Each row of the table is one of 6 point defects in crystals that contain indium. The columns give the defect formation energy, outward shift of the neighbours and maximum shift of a host atom from PET-OMAD-S calculations. UPET was used for all of them.

| crystal | crystal structure | defect | defect formation energy (eV) | mean outward shift of neighbours (Å) | max. shift of a host atom (Å) |
|---|---|---|---|---|---|
| Al2Ga3InP3N3 | P31m | P vacancy (next to 1 Al and 3 Ga), cell of 35 atoms | 0.9 | -0.1 | 0.45 |
| GaIn2As3 | I-4m2 | Ga vacancy, cell of 29 atoms | 3.0 | -0.3 | 0.32 |
| Ga3InAs4 | Amm2 | Ga vacancy (site 2 of 2), cell of 31 atoms | 3.0 | -0.2 | 0.30 |
| Ga3InSb4 | P-43m | Ga-on-Sb antisite, cell of 32 atoms | 1.2 | -0.2 | 0.26 |
| In2AsP | P-4m2 | P vacancy, cell of 31 atoms | 2.2 | -0.2 | 0.25 |
| In3Sb2As | P-3m1 | As-on-In antisite (next to 6 Sb), cell of 24 atoms | 0.2 | -0.1 | 0.09 |

Look at the outward shift of the neighbours and the defect formation energy side by side. Where the outward shift of the neighbours is larger, the defect formation energy is mostly lower.

The defect energies use the pure elements as the source and sink of atoms. The defects themselves are neutral.